### Crystals of space group P4/nmm: density, formation energy and volume per atom

The table holds calculated density, formation energy and volume per atom for 9 crystals of space group P4/nmm. All runs used SevenNet-l3i5 in SevenNet.

\begin{tabular}{lrrr}
\hline
crystal & density (g/cm³) & formation energy (eV/atom) & volume per atom (Å³) \\
\hline
NaAlGa & 2.979 & -0.128 & 22.242 \\
NaAlGe & 3.140 & -0.211 & 21.614 \\
SrPt2As2 & 10.146 & -0.784 & 20.544 \\
SrNi2As2 & 6.685 & -0.669 & 17.630 \\
CuSnO2 & 5.380 & -0.886 & 16.531 \\
LiFeAs & 5.045 & -0.475 & 15.107 \\
LiPbOF & 7.786 & -1.692 & 13.283 \\
ZrTaC2 & 10.051 & -0.763 & 12.233 \\
LuO2 & 10.627 & -2.760 & 10.779 \\
\hline
\end{tabular}

I find the largest volume per atom for NaAlGa (22.242 Å³) and the smallest for LuO2 (10.779 Å³). On the whole, the volume per atom follows the formation energy: a higher formation energy mostly comes with a larger volume per atom. LiFeAs and SrPt2As2 do not fit the tendency. With −0.475 eV/atom against −0.784 eV/atom, LiFeAs has the higher formation energy, while its volume per atom of 15.107 Å³ is smaller than the 20.544 Å³ of SrPt2As2. The tendency also fails for ZrTaC2 and CuSnO2. I get −0.763 eV/atom and −0.886 eV/atom for the formation energy, so ZrTaC2 has the higher formation energy, but I get 12.233 Å³ and 16.531 Å³ for the volume per atom, so its volume per atom is smaller. For the 3 entries that contain oxygen, the mean volume per atom comes to 13.531 Å³. For the others it is 18.228 Å³.